Calculated lattice parameter a and formation energy: crystals of space group R3 that contain selenium

The table below lists the lattice parameter a and formation energy of 7 crystals of space group R3 that contain selenium, calculated with PET-MAD-S 1.6+D3(BJ) in UPET 0.3.1.

| crystal | a (Å) | formation energy (eV/atom) |
|---|---|---|
| Hg3SeS2 | 7.325 | -0.26 |
| Sn3Se5S | 6.581 | -0.46 |
| Sn3Se4S2 | 6.532 | -0.48 |
| Cd3SeS2 | 7.278 | -0.82 |
| ScAlGa2Se6 | 6.519 | -0.94 |
| Zn3SeS2 | 6.670 | -0.98 |
| Mg3SeS2 | 7.054 | -1.64 |

If you sort the crystals by lattice parameter a, the formation energy column shows no clear pattern. With 7.325 Å, the lattice parameter a of Hg3SeS2 is the largest in this table. The lattice parameter a of ScAlGa2Se6, 6.519 Å, is the smallest.